**Crystals of space group Pmn2_1: calculated transverse speed of sound and mean nearest-neighbour distance**

Using the unnamed code with PBEsol, we obtained the transverse speed of sound and mean nearest-neighbour distance of 7 crystals of space group Pmn2_1, listed below.

| crystal | transverse speed of sound (km/s) | mean nearest-neighbour distance (Å) |
|---|---|---|
| ZnHgSe2 | 1.7 | 2.49 |
| PdPtSi2 | 2.7 | 2.42 |
| TiVO4 | 3.7 | 1.86 |
| Ge7C | 3.0 | 2.23 |
| GdYSc2O6 | 3.8 | 2.11 |
| In2TeS | 1.7 | 2.63 |
| AuSnSb | 1.6 | 2.72 |

Crystals with a larger mean nearest-neighbour distance tend to have a lower transverse speed of sound. An exception appears for GdYSc2O6 and TiVO4, where GdYSc2O6 has the larger mean nearest-neighbour distance (2.11 Å against 1.86 Å) but a higher transverse speed of sound (3.8 km/s against 3.7 km/s). The mean nearest-neighbour distance is largest for AuSnSb (2.72 Å) and smallest for TiVO4 (1.86 Å).